# Table of lattice parameter a, bulk modulus and formation energy for crystals with the cubic perovskite structure

This page collects calculated lattice parameter a, bulk modulus and formation energy for 10 crystals with the cubic perovskite structure. The calculations were carried out in SevenNet at the SevenNet-0 level.

<table>
<tr><th>crystal</th><th>a (Å)</th><th>bulk modulus (GPa)</th><th>formation energy (eV/atom)</th></tr>
<tr><td>NdCuO3</td><td>3.83</td><td>189.75</td><td>-1.9246</td></tr>
<tr><td>YCuO3</td><td>3.78</td><td>188.50</td><td>-1.8321</td></tr>
<tr><td>AlInO3</td><td>3.71</td><td>188.22</td><td>-1.8888</td></tr>
<tr><td>CaTiO3</td><td>3.89</td><td>175.99</td><td>-3.1244</td></tr>
<tr><td>SrTiO3</td><td>3.94</td><td>166.84</td><td>-3.1839</td></tr>
<tr><td>LaScO3</td><td>4.08</td><td>161.70</td><td>-3.3790</td></tr>
<tr><td>BaTiO3</td><td>4.04</td><td>160.12</td><td>-3.1271</td></tr>
<tr><td>LaFeS3</td><td>4.52</td><td>83.97</td><td>-1.1610</td></tr>
<tr><td>CsCdI3</td><td>6.04</td><td>20.40</td><td>-1.0874</td></tr>
<tr><td>CsTlI3</td><td>6.27</td><td>11.05</td><td>-1.0068</td></tr>
</table>

Of all crystals in the table, CsTlI3 has the lowest bulk modulus (11.05 GPa) and NdCuO3 the highest (189.75 GPa). When the crystals are compared by bulk modulus, those with the higher values are mostly found to have a smaller lattice parameter a.

This does not hold for every pair. NdCuO3 has a higher bulk modulus than AlInO3 (189.75 GPa against 188.22 GPa), but a larger lattice parameter a (3.83 Å against 3.71 Å). The bulk modulus decreases at every step down the group in the series CaTiO3 175.99 GPa, SrTiO3 166.84 GPa, BaTiO3 160.12 GPa. The mean bulk modulus is 175.87 GPa for the 7 crystals that contain oxygen and 38.47 GPa for all others.